# Densities of states near the Fermi level for a set of crystals that contain copper

Calculations with MVS in VASP gave the densities of states near the Fermi level of the 9 crystals that contain copper in this table. The geometries come from an earlier relaxation with another method, r2SCAN. Only the mean atomic mass is taken from the formula. The calculations do not supply it.

| crystal | DOS within 0.2 eV of the Fermi level (states/eV per atom) | mean atomic mass (u) |
|---|---|---|
| Cu2AgAu (I4/mmm) | 0.273 | 107.98 |
| V7Cu (I4/mmm) | 1.075 | 52.52 |
| Cu4PdSn (F-43m) | 0.477 | 79.89 |
| Cu4AgSn (F-43m) | 0.376 | 80.13 |
| InCu4Sn (F-43m) | 0.253 | 81.29 |
| Cu4Ag3 (I4/mmm) | 0.291 | 82.54 |
| Cu4AuSn (F-43m) | 0.342 | 94.98 |
| SrCu2O3 (Cmmm) | 0.301 | 43.78 |
| Cu2AgPt (I4/mmm) | 0.244 | 107.51 |

Where the density of states near the Fermi level is higher, the mean atomic mass tends to be lower. Cu4PdSn and SrCu2O3 go against it. Although the density of states near the Fermi level of Cu4PdSn (0.477 states/eV per atom) is higher than that of SrCu2O3 (0.301 states/eV per atom), its mean atomic mass (79.89 u) is higher than the 43.78 u of SrCu2O3. V7Cu has the highest density of states near the Fermi level in the table, 1.075 states/eV per atom. Cu2AgPt has the lowest density of states near the Fermi level, 0.244 states/eV per atom.